### Crystals that contain fluorine: band gaps

What follows are the calculated band gaps of 10 crystals that contain fluorine. The method was HSE06, and the program was the unnamed code. A separate method, r2SCAN, was used to relax the structures first. The calculations did not produce the mean atomic mass. It follows from the formula of each crystal.

\begin{tabular}{lrrr}
\hline
crystal & structure & band gap (eV) & mean atomic mass (u) \\
\hline
Li2PbF6 & P321 & 5.49 & 37.23 \\
Li2SnF6 & P321 & 7.94 & 27.40 \\
CaF2 & fluorite & 9.45 & 26.02 \\
CaF2 & P6\_3/mmc & 8.32 & 26.02 \\
CaF2 & Pnnm & 8.98 & 26.02 \\
CaF2 & Pnma & 10.02 & 26.02 \\
CaF2 & rutile & 8.98 & 26.02 \\
Li2GeF6 & P321 & 9.09 & 22.28 \\
MgF2 & rutile & 9.47 & 20.77 \\
Li2SiF6 & P321 & 11.02 & 17.33 \\
\hline
\end{tabular}

Look down the table, and a pattern appears. A higher mean atomic mass generally goes with a smaller band gap. CaF2 (Pnma) and Li2GeF6 go against this tendency. CaF2 (Pnma) has the higher mean atomic mass, 26.02 u against 22.28 u. Yet its band gap is larger, 10.02 eV against 9.09 eV.